This table gives longitudinal speed of sound, transverse speed of sound, density of states near the Fermi level and elastic constant C13 for 11 crystals that contain aluminium. They were computed in the unnamed code at the r2SCAN level.

| crystal | structure | longitudinal speed of sound (km/s) | transverse speed of sound (km/s) | DOS within 0.2 eV of the Fermi level (states/eV per atom) | C13 (GPa) |
|---|---|---|---|---|---|
| AlGaBi2 | P3m1 | 3.4 | 1.934 | 0.02 | 19 |
| AlCuAg2 | P3m1 | 4.4 | 2.078 | 0.26 | 79 |
| Al2GaBiAs2 | P3m1 | 4.6 | 2.615 | 0.03 | 30 |
| AlCd2Cu5 | I4/mmm | 4.6 | 2.292 | 0.23 | 111 |
| Al3NiPtRh | P4mm | 5.6 | 2.760 | 0.35 | 179 |
| AlRh | P3m1 | 5.8 | 3.028 | 0.64 | 87 |
| Nb3Al2WC2 | P3m1 | 6.8 | 3.974 | 0.35 | 139 |
| NbAlC2 | P3m1 | 6.8 | 3.518 | 0.11 | 136 |
| AlNi | CsCl type | 6.9 | 3.702 | 0.40 | 150 |
| Mo2AlC | P-6m2 | 7.3 | 4.109 | 0.57 | 123 |
| Cr2Al | I4/mmm | 7.8 | 4.423 | 0.78 | 127 |

Of all entries, Cr2Al has the highest density of states near the Fermi level (0.78 states/eV per atom) and AlGaBi2 the lowest (0.02 states/eV per atom). Where the longitudinal speed of sound is higher, the density of states near the Fermi level is mostly higher too. NbAlC2 and Al3NiPtRh go against this tendency. The longitudinal speed of sound of NbAlC2 is higher (6.8 km/s against 5.6 km/s), yet its density of states near the Fermi level is lower: 0.11 states/eV per atom against 0.35 states/eV per atom.